Here I collect 15 point defects in crystals that contain boron together with their substitution energy, change in volume per atom and distance to the site's neighbours. All values come from my own PET-OMat-S calculations in UPET.

| crystal | crystal structure | defect | substitution energy (eV) | change in volume (%) | mean distance to neighbours (Å) |
|---|---|---|---|---|---|
| SrB4S7 | Pmn2_1 | K-doped, cell of 48 atoms | 2.29 | 0.942 | 3.3545 |
| LaB6 | Pm-3m | Y-doped, cell of 56 atoms | 1.10 | -0.532 | 3.0397 |
| GaInBAs3 | P3m1 | Se-doped, cell of 24 atoms | -0.54 | 5.820 | 2.8137 |
| UReB4 | Cmmm | Nb-doped, cell of 24 atoms | 1.66 | -1.973 | 2.7671 |
| FeNiB | Amm2 | Pt-doped, cell of 24 atoms | 0.51 | 3.057 | 2.5471 |
| InAg2BSe4 | I-4 | Ga-doped, cell of 32 atoms | -0.08 | -1.609 | 2.4907 |
| Fe2B | I4/mcm | Co-doped, cell of 24 atoms | 0.06 | -0.266 | 2.4874 |
| LiGeB4 | Pmmm | Zn-doped, cell of 24 atoms | 1.27 | 2.168 | 2.4857 |
| InBP2 | R3m | Ti-doped, cell of 28 atoms | -2.45 | -4.588 | 2.3523 |
| MnB2 | P6/mmm | Cl-doped, cell of 24 atoms | 5.02 | 12.964 | 2.3317 |
| WB2 | P6_3/mmc | Mn-doped, cell of 48 atoms | 0.14 | -0.765 | 2.3173 |
| CoB | Pnma | Fe-doped, cell of 32 atoms | 0.11 | 0.063 | 2.1088 |
| Be2B | antifluorite | Al-doped, cell of 48 atoms | -0.01 | 1.872 | 2.0806 |
| Mg3BN3 | P6_3/mmc | Zn-doped, cell of 56 atoms | 3.35 | 1.619 | 1.7972 |
| YB6 | Pm-3m | C-doped, cell of 28 atoms | 1.16 | -0.793 | 1.6496 |

Knowing the distance to the site's neighbours of a crystal in this table tells us little about its substitution energy. The distance to the site's neighbours ranges from 1.6496 Å for C-doped YB6 up to 3.3545 Å for K-doped SrB4S7. A near match in distance to the site's neighbours, 2.3317 Å for Cl-doped MnB2 and 2.3173 Å for Mn-doped WB2, does not carry over to the substitution energy, which is 5.02 eV and 0.14 eV.

Every defect considered is neutral, and I measure its energy against the pure elements as the source and sink of atoms.